We calculate maximum zone-centre phonon frequency without LO shift and lattice parameter a for 14 crystals of space group Pmmm that contain germanium with PBEsol, running the unnamed code, and list the results below.

| crystal | max. phonon at Γ, no LO shift (cm⁻¹) | a (Å) |
|---|---|---|
| Si3GeO8 | 911.9 | 2.729 |
| SiGe3O8 | 859.4 | 2.833 |
| TiGe3O8 | 819.4 | 2.886 |
| Ti3GeO8 | 806.5 | 2.915 |
| Ge3SnO8 | 836.1 | 2.970 |
| Hf3GeO8 | 841.3 | 3.137 |
| GeSn3O8 | 792.1 | 3.138 |
| TiTaGe2 | 226.3 | 3.350 |
| Ta2SiGe | 360.1 | 3.526 |
| Ta4Si3Ge | 403.9 | 3.537 |
| Ti8Si7Ge | 383.3 | 3.618 |
| Ti2SiGe | 367.4 | 3.627 |
| Zr2SiGe | 328.2 | 3.817 |
| Ca3GeSe4 | 229.7 | 4.102 |

- For the lattice parameter a, Ca3GeSe4 leads the table with 4.102 Å, and Si3GeO8 comes last with 2.729 Å.
- The maximum zone-centre phonon frequency without LO shift and the lattice parameter a tend to move in opposite directions: a higher maximum zone-centre phonon frequency without LO shift usually comes with a smaller lattice parameter a.
- Ti2SiGe and TiTaGe2 do not fit the tendency. With the higher maximum zone-centre phonon frequency without LO shift (367.4 cm⁻¹ against 226.3 cm⁻¹), Ti2SiGe still has the larger lattice parameter a (3.627 Å against 3.350 Å).
- TiTaGe2 matches Ca3GeSe4 closely in maximum zone-centre phonon frequency without LO shift (226.3 cm⁻¹ against 229.7 cm⁻¹) but not in lattice parameter a, where it has 3.350 Å against 4.102 Å.